Each of the 7 films with (110) faces that contain antimony in the table has its mean nearest-neighbour distance and surface energy listed, as calculated with PET-OMat-S in UPET 0.3.1.

```
crystal,crystal structure,film,mean nearest-neighbour distance (Å),surface energy (J/m²)
VFeSb(110),half-Heusler,6.1 Å,2.4783,1.667
ScNiSb(110),half-Heusler,8.5 Å,2.5438,1.330
Li3Sb(110),Fm-3m,13.9 Å,2.7401,0.538
PdBiSb(110),P-1,9.4 Å,2.7410,0.400
GaSb(110),zinc blende,4.4 Å,2.6393,0.377
LiMgSb(110),half-Heusler,11.2 Å,2.7270,0.355
SnSb(110),P4/mmm,8.7 Å,2.9529,0.320
```

In most pairs, the crystal with the larger mean nearest-neighbour distance has the lower surface energy. Li3Sb(110) and GaSb(110) go against this. The mean nearest-neighbour distance is 2.7401 Å for Li3Sb(110) and 2.6393 Å for GaSb(110), while the surface energy is 0.538 J/m² for Li3Sb(110) and 0.377 J/m² for GaSb(110), so Li3Sb(110) has the higher surface energy despite its larger mean nearest-neighbour distance. The surface energy ranges from 0.320 J/m² for SnSb(110) up to 1.667 J/m² for VFeSb(110).